**Calculated density and lattice parameter a of crystals of space group P-31m**

This table contains 12 crystals of space group P-31m. Their density and lattice parameter a were computed in MACE 0.3.16 with MACE-MPA-0+D3(BJ). The values of mean atomic mass were obtained from the formula, not from the calculations.

| crystal | density (g/cm³) | a (Å) | mean atomic mass (u) |
|---|---|---|---|
| ZrHf2Se6 | 7.057 | 6.438 | 102.45 |
| GeBiTe3 | 6.817 | 7.348 | 132.88 |
| SrBi2O6 | 6.813 | 5.601 | 66.84 |
| SiBiTe3 | 6.461 | 7.158 | 123.97 |
| GeSn2Se6 | 5.938 | 6.490 | 87.10 |
| ScInCu2O4 | 5.410 | 5.675 | 43.86 |
| BaCaSb4O12 | 5.357 | 5.310 | 47.58 |
| BiBr3 | 5.223 | 7.150 | 112.17 |
| CaSb2O6 | 5.183 | 5.273 | 42.18 |
| YSiTe3 | 5.183 | 7.140 | 99.96 |
| CaAs2O6 | 4.510 | 4.889 | 31.77 |
| GaSiO3 | 4.181 | 4.692 | 29.16 |

Crystals with a higher mean atomic mass tend to have a larger lattice parameter a as well. One exception is given by ZrHf2Se6, whose mean atomic mass (102.45 u) is higher than that of GeSn2Se6 (87.10 u) while its lattice parameter a (6.438 Å) is smaller than that of GeSn2Se6 (6.490 Å). The largest lattice parameter a in the table is found for GeBiTe3 (7.348 Å), the smallest for GaSiO3 (4.692 Å).